### Calculated effective electron mass and formation energy for crystals that contain magnesium

For 7 crystals that contain magnesium, effective electron mass and formation energy were calculated with LDA using CP2K. The results are listed below.

\begin{tabular}{lrrr}
\hline
crystal & structure & electron mass (mₑ) & formation energy (eV/atom) \\
\hline
MgS & rock salt & 0.32 & -1.530 \\
MgAlGa3CdS8 & R3m & 0.51 & -0.929 \\
MgCdO2 & P4/nmm & 0.22 & -1.931 \\
MgCu2SiSe4 & I-42m & 0.10 & -0.506 \\
Mg2SiSnN4 & Ama2 & 0.23 & -0.949 \\
MgMnTeSe & Pmm2 & 0.51 & -0.534 \\
Mg2Zn2CdO5 & Cm & 0.20 & -1.950 \\
\hline
\end{tabular}

Across these crystals, effective electron mass and formation energy vary without a clear connection.